Effective electron mass and formation energy of crystals that contain yttrium

Below you will find 9 crystals that contain yttrium, together with their effective electron mass and formation energy. These numbers were calculated using Quantum ESPRESSO and PBEsol.

```
crystal           electron mass (mₑ)  formation energy (eV/atom)
La2YAl3O9 (Cmmm)               0.498                       -3.37
YScInN3 (C2/m)                 0.398                       -1.22
Y4SiO8 (C2/m)                  0.562                       -3.32
YAlO3 (P6_3/mmc)               0.402                       -3.34
Y2AlGaN4 (Cm)                  0.199                       -1.13
Y3Al5N8 (Cm)                   0.287                       -1.37
YScIn2N4 (Pmm2)                0.232                       -0.90
Y2GaInN4 (R3m)                 0.319                       -0.88
YAlO3 (P3m1)                   0.382                       -3.09
```

Broadly speaking, where the formation energy is higher, the effective electron mass is smaller. Compare Y2GaInN4 with Y2AlGaN4. Although Y2GaInN4 has the higher formation energy of the two (-0.88 eV/atom and -1.13 eV/atom), its effective electron mass of 0.319 mₑ is larger than the 0.199 mₑ of Y2AlGaN4. The largest effective electron mass in this table is that of Y4SiO8, 0.562 mₑ, while the smallest is that of Y2AlGaN4, 0.199 mₑ.